## Minimum optical phonon frequency, effective electron mass, maximum zone-centre phonon frequency without LO shift and volume per atom of crystals that contain oxygen

Each row is one of 11 crystals that contain oxygen. The columns give minimum optical phonon frequency, effective electron mass, maximum zone-centre phonon frequency without LO shift and volume per atom. Every value was calculated with PBE, using the unnamed plane-wave code.

| crystal | structure | min. optical phonon at Γ (cm⁻¹) | electron mass (mₑ) | max. phonon at Γ, no LO shift (cm⁻¹) | volume per atom (Å³) |
|---|---|---|---|---|---|
| LuGaIn2O6 | P-6m2 | 56.8 | 0.20 | 650.88 | 13.3 |
| AlGaIn2O6 | R3 | 131.0 | 0.22 | 629.17 | 11.2 |
| Zn4AlInO7 | P6_3/mmc | 26.8 | 0.22 | 698.38 | 12.0 |
| Si2GeSnO8 | Cmmm | 151.4 | 0.29 | 835.06 | 9.5 |
| YGaO3 | R3c | 154.1 | 0.44 | 629.31 | 11.7 |
| Li2MgNb2O7 | I4/mmm | -227.7 | 0.44 | 804.59 | 11.8 |
| Sr2ZrHfO6 | Fm-3m | -169.0 | 0.50 | 831.08 | 14.4 |
| LuYSc2O6 | P4/mmm | -223.1 | 0.55 | 788.40 | 12.8 |
| ZrO2 | P4_2/nmc | 72.4 | 0.82 | 619.25 | 11.5 |
| CaLi2Mn3O8 | R-3m | 98.7 | 1.41 | 628.35 | 11.6 |
| MgZr4ZnO10 | Amm2 | 38.1 | 1.79 | 690.08 | 13.8 |

No clear trend links the effective electron mass to the maximum zone-centre phonon frequency without LO shift here. No crystal here exceeds MgZr4ZnO10 in effective electron mass, at 1.79 mₑ. None falls below LuGaIn2O6, at 0.20 mₑ.

A negative frequency in this table stands for an imaginary frequency. An imaginary frequency means the structure is not stable in this form.